This section records the gap between filled and empty levels and maximum atomic spin moment calculated for 7 point defects in crystals that contain germanium. All values came from r2SCAN calculations carried out in VASP 6.6.1.

```
crystal   crystal structure                             defect  gap between filled and empty levels (eV)  max. spin moment of an atom (μB)
Al4GeO8                C2/m  Al interstitial, cell of 27 atoms                                       0.9                              0.15
GeO2                 P3_121                           16.7% Ga                                       0.6                              0.39
SiGeSnN4             P2_1/m                            16.7% B                                       0.3                              0.47
Si3Ge3N8                 C2         Nb-doped, cell of 28 atoms                                       0.4                              0.70
CuGeF6                  P-1       Cu vacancy, cell of 31 atoms                                       0.0                              1.15
SiGe3                  C2/m         Mn-doped, cell of 32 atoms                                       0.0                              3.63
GeTe                    R3m                            3.7% Cr                                       0.0                              3.92
```

The table showed a tendency for the maximum atomic spin moment to be smaller in crystals where the gap between filled and empty levels was larger. Compared with SiGeSnN4 with 16.7% B, Nb-doped Si3Ge3N8 had a larger gap between filled and empty levels, 0.4 eV against 0.3 eV, and yet a larger maximum atomic spin moment, 0.70 μB against 0.47 μB, contrary to the tendency.